Worked example: formation energy and volume per atom of crystals of space group P2/m

Consider the following 6 crystals of space group P2/m. Their formation energy and volume per atom were calculated using the unnamed plane-wave code at the r2SCAN level, and the results are given in the table. The mean atomic mass is simply worked out from the formula, and so stands apart from the calculated values.

```
crystal      formation energy (eV/atom)  volume per atom (Å³)  mean atomic mass (u)
NbMoAs4                         -0.4378                 17.60                 81.42
Zr2Ti2Al3Ga                     -0.4527                 17.58                 53.61
CoNi2RuSi8                      -0.3775                 13.27                 41.84
WMoN                            -0.2268                 12.00                 97.93
Sc5InN6                         -1.7985                 11.59                 35.30
Ti3VO8                          -3.1236                 10.29                 26.88
```

The largest volume per atom in the table belongs to NbMoAs4, at 17.60 Å³, and the smallest to Ti3VO8, at 10.29 Å³. Crystals with a higher mean atomic mass tend, on the whole, to have a larger volume per atom as well. Compare WMoN with Zr2Ti2Al3Ga. The mean atomic mass of WMoN is higher (97.93 u against 53.61 u), while its volume per atom is smaller (12.00 Å³ against 17.58 Å³).